The density, maximum zone-centre phonon frequency without LO shift and minimum optical phonon frequency given here for 16 crystals of two elements are results of MACE-MPA-0 calculations carried out with MACE. Mean atomic masses are taken from the chemical formula and are not results of the calculations.

```
crystal               density (g/cm³)  mean atomic mass (u)  max. phonon at Γ, no LO shift (cm⁻¹)  min. optical phonon at Γ (cm⁻¹)
BaPb2 (CdI2 type)                 8.1                   184                                   103                            75.87
Hf2Zn (I4/mmm)                   11.9                   141                                   141                           104.34
Hg2O (Pn-3m)                      9.3                   139                                   259                          -276.67
Ta8C5 (R-3m)                     14.8                   116                                   677                           108.14
CuSn4 (Ccce)                      7.3                   108                                   136                            23.94
FeTe2 (Pnnm)                      8.4                   104                                   253                            91.07
NbMo3 (P2/m)                      9.7                    95                                   245                           175.13
FePd3 (Fm-3m)                    10.4                    94                                   183                           124.13
Al2Pt (antifluorite)              7.9                    83                                   283                           223.82
AlAg (WC type)                    6.6                    67                                   228                           116.10
Fe3Co5 (Pmm2)                     8.3                    58                                   273                            74.45
TiCu (R-3m)                       6.4                    56                                   241                           116.52
V2Co (antifluorite)               6.3                    54                                   162                           146.67
Ti2Co (antifluorite)              5.4                    52                                   243                           200.79
Zn2Al5 (C2/m)                     3.9                    38                                   266                            64.80
FeF2 (rutile)                     4.0                    31                                   397                            71.69
```

The highest density in the table is found for Ta8C5 (14.8 g/cm³), the lowest for Zn2Al5 (3.9 g/cm³). The density mostly increases along with the mean atomic mass.

An exception is BaPb2: its mean atomic mass is higher than that of FePd3 (184 u against 94 u), yet its density is lower (8.1 g/cm³ against 10.4 g/cm³). For BaPb2, heavier atoms are combined with a lower density than for FePd3. The explanation lies in the volume per atom, which is 37.803 Å³ for BaPb2 and only 15.021 Å³ for FePd3.

Imaginary phonon frequencies are listed as negative values. Where one occurs, the structure is not stable in the form given.